## The density of states near the Fermi level and work function of films that contain aluminium

The table below gives the density of states near the Fermi level and work function of 12 films that contain aluminium, calculated with PBEsol in VASP 6.6.1.

| crystal | crystal structure | film | DOS within 0.2 eV of the Fermi level (states/eV per atom) | work function (eV) |
|---|---|---|---|---|
| ZnAl3C3(11-20) | R3m | 6.8 Å | 0.456 | 4.9 |
| Al7Ga2Pt6(10-10) | – | 11 Å, Ga at the surface | 0.320 | 4.8 |
| Al2CoPt(001) | P2_1 | 9.4 Å | 0.642 | 4.7 |
| TiNbAl6(010) | C2/m | 7.6 Å | 0.630 | 4.4 |
| ZnAlGa(0001) | R-3m | 20.6 Å | 0.315 | 4.3 |
| YVAl6(100) | I4mm | 6.0 Å | 0.715 | 4.1 |
| ScTaAlGa(110) | – | 7 Å, Al at the surface | 0.944 | 4.1 |
| Al3Cu3Ru4(100) | C2/m | 21.8 Å | 0.779 | 4.1 |
| Al3Co2(100) | C2/m | 3.7 Å | 0.631 | 4.0 |
| YMnAl(100) | P4/nmm | 6.3 Å | 0.786 | 3.5 |
| TiAl(010) | C2/m | 13.2 Å | 0.744 | 3.5 |
| HfAl(110) | – | 12 Å, Hf at the surface | 0.925 | 3.3 |

There is a general tendency for a larger work function to be accompanied by a lower density of states near the Fermi level. Compare ScTaAlGa(110) with TiAl(010): the work function is 4.1 eV for ScTaAlGa(110) and 3.5 eV for TiAl(010), so larger for ScTaAlGa(110), whereas the density of states near the Fermi level of ScTaAlGa(110), 0.944 states/eV per atom, is higher than that of TiAl(010), 0.744 states/eV per atom.